I ran PBEsol calculations in SIESTA 5.4.2 for 11 crystals that contain platinum and collected their maximum atomic spin moment and density of states near the Fermi level in the table below. All structures used here had already been relaxed with PBE.

```
crystal              max. spin moment of an atom (μB)  DOS within 0.2 eV of the Fermi level (states/eV per atom)
NiPdPt2 (Pmmm)                                  0.829                                                       1.64
NiPt (R-3m)                                     0.812                                                       1.56
NiPt (C2/m)                                     0.772                                                       1.53
NiCuAuPt (Pmm2)                                 0.613                                                       1.09
MnFePdPt (Pmmm)                                 3.805                                                       1.01
Fe5Pt (P-3m1)                                   2.815                                                       0.97
Fe2Co2NiPt (P4/mmm)                             2.764                                                       0.91
MnPt3 (Cu3Au type)                              3.890                                                       0.81
Fe4CoNi4Pt (Pm)                                 2.794                                                       0.78
Fe5Co3Pt2 (P4/mmm)                              3.111                                                       0.73
MnFeNi5Pt (Pmmm)                                3.336                                                       0.71
```

I find the largest maximum atomic spin moment for MnPt3, 3.890 μB, and the smallest maximum atomic spin moment for NiCuAuPt, 0.613 μB. Density of states near the Fermi level and maximum atomic spin moment broadly move in opposite directions. Most crystals with a higher density of states near the Fermi level have a smaller maximum atomic spin moment. An example against the trend: MnFePdPt has a higher density of states near the Fermi level than Fe4CoNi4Pt, 1.01 states/eV per atom compared with 0.78 states/eV per atom, and still a larger maximum atomic spin moment, 3.805 μB compared with 2.794 μB.